Crystals of four elements: volume per atom, bulk modulus and density

For 8 crystals of four elements, the volume per atom, bulk modulus and density were calculated with PET-OMat-S. The calculations were done in UPET. The table shows the results.

| crystal | structure | volume per atom (Å³) | bulk modulus (GPa) | density (g/cm³) |
|---|---|---|---|---|
| Ni3PdSi3Ge | Pm | 13.269 | 147.3 | 6.873 |
| ErYZnCd | F-43m | 24.431 | 55.8 | 7.374 |
| ZrHf2CN2 | C2 | 12.135 | 239.2 | 11.135 |
| HfCoNiSi2 | F222 | 13.440 | 178.5 | 8.705 |
| Si4GePb2C5 | Cm | 14.388 | 129.5 | 6.342 |
| InCuAuSb | P3m1 | 21.241 | 79.2 | 9.715 |
| SrEuSi3Ge | Imm2 | 22.682 | 53.2 | 4.838 |
| ZnAlSbTe | R3m | 29.898 | 45.7 | 4.745 |

The highest bulk modulus in the table belongs to ZrHf2CN2 (239.2 GPa). The lowest bulk modulus belongs to ZnAlSbTe (45.7 GPa). Crystals with a larger volume per atom tend to have a lower bulk modulus. This is a general trend and not a strict rule. Comparing ErYZnCd and SrEuSi3Ge shows an exception. The volume per atom is larger for ErYZnCd (24.431 Å³) than for SrEuSi3Ge (22.682 Å³). The bulk modulus, however, is higher for ErYZnCd (55.8 GPa) than for SrEuSi3Ge (53.2 GPa).